This table covers 11 crystals that contain tin. For each, it gives the formation energy and shear modulus, calculated with SevenNet-0+D3(BJ) in SevenNet 0.13.0.

```
crystal,structure,formation energy (eV/atom),shear modulus (GPa)
Si6GeSnO16,C2/m,-2.450,161.0
Hf2SiSnO8,Cmm2,-2.861,103.3
Hf2GeSnO8,Cmm2,-2.654,94.2
Zr2SnPbO8,Cmm2,-2.337,68.7
Hf2SiSnO8,I-4m2,-2.856,65.4
KScSn2O6,Amm2,-2.071,56.4
SiGeSn2O8,I-4,-1.931,52.5
Mg4Zr2SiSnN8,P1,-1.097,52.3
Sn3N4,P6_3/m,0.144,28.0
Ru2SnSeS2,Pc,-0.551,25.5
Sn3Se2S4,C2/m,-0.495,15.2
```

The highest formation energy in the table belongs to Sn3N4 (0.144 eV/atom). The lowest formation energy belongs to Hf2SiSnO8 (Cmm2) (-2.861 eV/atom). A trend links the two properties. When the shear modulus is higher, the formation energy is usually lower. An exception is Si6GeSnO16. Its shear modulus of 161.0 GPa is higher than the 65.4 GPa of Hf2SiSnO8 (I-4m2). Its formation energy of -2.450 eV/atom is higher than the -2.856 eV/atom of Hf2SiSnO8 (I-4m2). For the 7 crystals that contain oxygen, the formation energy averages -2.451 eV/atom. The remaining crystals average -0.500 eV/atom.